# Crystals that contain zinc and their formation energy, volume per atom and density

For 8 crystals that contain zinc, the table gives the formation energy, volume per atom and density. These values come from calculations with MACE-MPA-0, carried out in MACE. Unlike the other columns, the mean atomic mass needs no calculation beyond the chemical formula.

| crystal | formation energy (eV/atom) | volume per atom (Å³) | mean atomic mass (u) | density (g/cm³) |
|---|---|---|---|---|
| Cs2Zn3SeN2 (P6/mmm) | -0.14 | 29.9 | 71.12 | 3.952 |
| Zn4Bi2S (P4/mmm) | 0.20 | 25.5 | 101.65 | 6.627 |
| ZnHg2S3 (P3m1) | -0.33 | 24.7 | 93.79 | 6.301 |
| ZrZn4Sb2P2 (P4/mmm) | -0.19 | 22.3 | 73.13 | 5.443 |
| Li4ZnP2 (R-3m) | -0.56 | 18.1 | 22.16 | 2.033 |
| MnZnPd4 (P2_1/m) | -0.36 | 15.1 | 91.00 | 10.002 |
| ZnCuO2 (Pmmn) | -0.95 | 9.9 | 40.23 | 6.731 |
| Mg2ZnO3 (P-3m1) | -2.37 | 9.8 | 27.00 | 4.562 |

As a rule, though not a strict one, the crystals with a larger volume per atom are also those with a higher formation energy. The tendency does not always hold. For Cs2Zn3SeN2 the volume per atom is 29.9 Å³, for Zn4Bi2S it is 25.5 Å³. The formation energy of Cs2Zn3SeN2 is -0.14 eV/atom, which is lower than the 0.20 eV/atom of Zn4Bi2S. Compare ZnCuO2 with Mg2ZnO3. The volume per atom is almost equal (9.9 Å³ against 9.8 Å³), while the formation energy is -0.95 eV/atom for the one and -2.37 eV/atom for the other. The volume per atom spans from 9.8 Å³ for Mg2ZnO3 up to 29.9 Å³ for Cs2Zn3SeN2.